**Table of change in volume per atom and distance to the site's neighbours for point defects in crystals that contain tellurium**

The table lists the change in volume per atom and distance to the site's neighbours of 7 point defects in crystals that contain tellurium, calculated with PBEsol in VASP.

| crystal | crystal structure | defect | change in volume (%) | mean distance to neighbours (Å) |
|---|---|---|---|---|
| ZnHg3Te4 | P-43m | I-doped, cell of 32 atoms | 1.8 | 3.065 |
| Mg3Zn5Te8 | Pmm2 | Al-doped, cell of 32 atoms | 1.2 | 2.687 |
| Cd2Hg5Te7 | R3m | 6.67% In | 0.7 | 2.845 |
| SnPbTeSe | R3m | 25% Bi | −0.1 | 3.107 |
| MgZnTe2 | P-4m2 | 12.5% Sb | −0.1 | 2.689 |
| Ca4Te3Se | Pm-3m | Cl-doped, cell of 32 atoms | −0.3 | 3.252 |
| MgTe | wurtzite | 6.25% Be | −2.5 | 2.480 |

No crystal in the table has a distance to the site's neighbours above that of Cl-doped Ca4Te3Se, which is 3.252 Å, and none has one below that of MgTe with 6.25% Be, which is 2.480 Å. Sorting the crystals by distance to the site's neighbours leaves the change in volume per atom without any clear order, so the two appear unrelated in this set. A mean distance to the site's neighbours of 2.619 Å is found for the 3 crystals that contain magnesium, against 3.067 Å for the remaining ones.